Table of minimum optical phonon frequency and elastic constant C12 for crystals of space group F-43m

For 10 crystals of space group F-43m, the minimum optical phonon frequency and elastic constant C12 were calculated with SevenNet-l3i5 using SevenNet. The results are given in the table. Mean atomic masses were computed from the formula of each crystal and are not results of the calculations.

```
crystal    mean atomic mass (u)  min. optical phonon at Γ (cm⁻¹)  C12 (GPa)
MgAl4SnO8                    27                            153.6        139
CoNi2Ru                      69                            142.4        245
CoCu2Au                      96                            107.8        182
TaNb2W                      138                            103.1        182
NbMnTlCo                    103                             58.9        148
Ta4AlTe8                    136                             44.5         43
NbMnGaCo                     69                             40.6        131
CsLiMoO4                     43                            -75.1         28
CsLiWO4                      55                            -76.9         27
CsLiCrO4                     37                            -78.2         24
```

The highest elastic constant C12 in the table is found for CoNi2Ru, with 245 GPa. The lowest elastic constant C12 is that of CsLiCrO4, with 24 GPa. Crystals with a higher minimum optical phonon frequency tend to have a higher elastic constant C12, although not without exception. One deviation concerns MgAl4SnO8 and TaNb2W: with 153.6 cm⁻¹ against 103.1 cm⁻¹, MgAl4SnO8 has the higher minimum optical phonon frequency, yet its elastic constant C12, 139 GPa, is lower than the 182 GPa of TaNb2W. Grouping the table by whether the crystals contain lithium gives a mean elastic constant C12 of 26 GPa for those 3 crystals and 153 GPa for the others. For CsLiCrO4 24 GPa, CsLiMoO4 28 GPa, CsLiWO4 27 GPa, the elastic constant C12 does not vary monotonically with the position of the exchanged element in its group. By convention, imaginary frequencies are given here as negative numbers. Where one occurs, the structure is not stable in the form considered.